I've put the surface energy and mean nearest-neighbour distance of 12 films that contain silicon into the table below. The figures come from Tersoff calculations run in LAMMPS.

```
crystal       crystal structure    film  surface energy (J/m²)  mean nearest-neighbour distance (Å)
SiC(11-20)                 R-3m   6.2 Å                   2.31                               1.6623
Si2C3(001)                 C2/m   8.4 Å                   2.18                               1.6724
SiO2(100)              P4_12_12  10.2 Å                   1.98                               1.6269
Si5C3(11-20)               P3m1   4.8 Å                   1.64                               1.8558
Si2C(10-10)               P-3m1  11.1 Å                   1.53                               1.8951
Si5C(100)                  Imm2   7.1 Å                   1.25                               2.0005
Si7C(010)                    Cm   9.1 Å                   1.14                               2.0865
Si3C(11-20)                 R3m   5.1 Å                   1.11                               1.9923
Si9C(11-20)                 R3m   7.4 Å                   1.03                               2.1602
SiC2(11-20)               P-3m1   5.8 Å                   0.93                               1.5781
Si4C(11-20)                 R3m   7.0 Å                   0.74                               2.0907
SiC7(11-20)                P3m1   6.6 Å                   0.70                               1.5758
```

There is no obvious link between the surface energy and the mean nearest-neighbour distance here.